### Results for crystals of two elements: minimum direct gap and elastic constant C11

The following table lists 6 crystals of two elements together with their minimum direct gap and elastic constant C11, values that were obtained from BLYP+D3(BJ) calculations carried out in SIESTA 5.4.2.

\begin{tabular}{lrrr}
\hline
crystal & structure & minimum direct gap (eV) & C11 (GPa) \\
\hline
KN3 & R-3m & 4.33 & 22 \\
Mg2Si & antifluorite & 2.22 & 136 \\
Mg3Sb2 & P-3m1 & 1.48 & 85 \\
Mg3As2 & P-3m1 & 1.42 & 116 \\
Sr2Si & antifluorite & 0.91 & 68 \\
Ba2Si & antifluorite & 0.86 & 55 \\
\hline
\end{tabular}

The minimum direct gap offers little guidance as to the elastic constant C11 here, since the two show no clear connection across the table. The largest minimum direct gap in the table is found for KN3, namely 4.33 eV, and the smallest for Ba2Si, namely 0.86 eV.